## Table of minimum direct gap and volume per atom: crystals of three elements

The table lists the minimum direct gap and volume per atom of 9 crystals of three elements, calculated with LDA in SIESTA. Mean atomic mass comes from the formula, not from the calculations.

\begin{tabular}{lrrr}
\hline
crystal & mean atomic mass (u) & minimum direct gap (eV) & volume per atom (Å³) \\
\hline
Ga3As2P (I-4m2) & 65.00 & 0.94 & 21.52 \\
Hf5SiN8 (F-43m) & 73.76 & 1.01 & 11.95 \\
Hf3TiO8 (Cmmm) & 59.28 & 1.71 & 10.01 \\
Zn3CdS4 (P3m1) & 54.60 & 1.75 & 19.76 \\
In3BN4 (Cmc2\_1) & 51.41 & 0.49 & 12.16 \\
HfTi3O8 (C2/m) & 37.51 & 1.93 & 10.57 \\
W4Se5S3 (P3m1) & 102.20 & 1.16 & 18.51 \\
B2CS (R3m) & 16.42 & 2.82 & 8.84 \\
Li5TaO5 (C2/m) & 26.88 & 3.81 & 9.35 \\
\hline
\end{tabular}

The volume per atom is largest for Ga3As2P, at 21.52 Å³, and smallest for B2CS, at 8.84 Å³. In most pairs of crystals, the one with the larger minimum direct gap has the smaller volume per atom. Zn3CdS4 goes against this: its minimum direct gap is larger than that of Hf5SiN8 (1.75 eV against 1.01 eV), yet its volume per atom is larger (19.76 Å³ against 11.95 Å³). Averaged over the 3 crystals that contain oxygen, the volume per atom is 9.98 Å³, against 15.46 Å³ for the remainder.